**Crystals of space group C2/m compared by minimum optical phonon frequency and bulk modulus**

All values in the table are calculated. They cover the minimum optical phonon frequency and bulk modulus of 11 crystals of space group C2/m and come from PET-MAD-S 1.6 runs in UPET.

```json
[
  {"crystal": "WMo3N4", "min. optical phonon at Γ (cm⁻¹)": -189, "bulk modulus (GPa)": 306.23},
  {"crystal": "Ta5VC6", "min. optical phonon at Γ (cm⁻¹)": 38, "bulk modulus (GPa)": 252.49},
  {"crystal": "Cs4RbF5", "min. optical phonon at Γ (cm⁻¹)": 44, "bulk modulus (GPa)": 24.43},
  {"crystal": "Y2Al3As2", "min. optical phonon at Γ (cm⁻¹)": 86, "bulk modulus (GPa)": 76.44},
  {"crystal": "AlWS4", "min. optical phonon at Γ (cm⁻¹)": 88, "bulk modulus (GPa)": 57.68},
  {"crystal": "ZrMoN2", "min. optical phonon at Γ (cm⁻¹)": 119, "bulk modulus (GPa)": 247.38},
  {"crystal": "TaWSi2Ge2", "min. optical phonon at Γ (cm⁻¹)": 136, "bulk modulus (GPa)": 165.71},
  {"crystal": "Sc2AlIn3N6", "min. optical phonon at Γ (cm⁻¹)": 137, "bulk modulus (GPa)": 207.19},
  {"crystal": "Ti6Al5Ga", "min. optical phonon at Γ (cm⁻¹)": 138, "bulk modulus (GPa)": 113.67},
  {"crystal": "TiTaAl6", "min. optical phonon at Γ (cm⁻¹)": 158, "bulk modulus (GPa)": 111.22},
  {"crystal": "NbMo2Si6", "min. optical phonon at Γ (cm⁻¹)": 167, "bulk modulus (GPa)": 173.08}
]
```

At the top end, NbMo2Si6 reaches a minimum optical phonon frequency of 167 cm⁻¹, and at the bottom end WMo3N4 has −189 cm⁻¹. We see no obvious link between minimum optical phonon frequency and bulk modulus in this set. Of the crystals listed, 3 contain tungsten. Their mean minimum optical phonon frequency is 12 cm⁻¹, compared with 111 cm⁻¹ for the rest.

The phonon frequencies below give imaginary modes as negative values. Such a mode means the structure cannot be stable in this form.